# Computed effective hole mass and density of some crystals that contain iodine

The table collects calculated effective hole mass and density for 6 crystals that contain iodine. The method was PBE, and the program GPAW.

| crystal | structure | hole mass (mₑ) | density (g/cm³) |
|---|---|---|---|
| Cs2SnICl5 | I4mm | 1.27 | 3.4 |
| Li2HgI4 | P-42m | 0.75 | 4.4 |
| Cs2Au2IBr5 | Fmm2 | 0.19 | 5.1 |
| K2Au2I3Br3 | Fmm2 | 0.18 | 4.5 |
| Cs2SnPbI5Cl | Pmmm | 0.11 | 4.2 |
| Cs2GeSnI6 | P4/m | 0.08 | 4.4 |

Of all the crystals listed, Cs2Au2IBr5 has the highest density (5.1 g/cm³) and Cs2SnICl5 the lowest (3.4 g/cm³). In this table, density and effective hole mass show no clear relation to each other.

The calculations leave open whether each of these crystals can be made, and some of them have so far existed only on paper.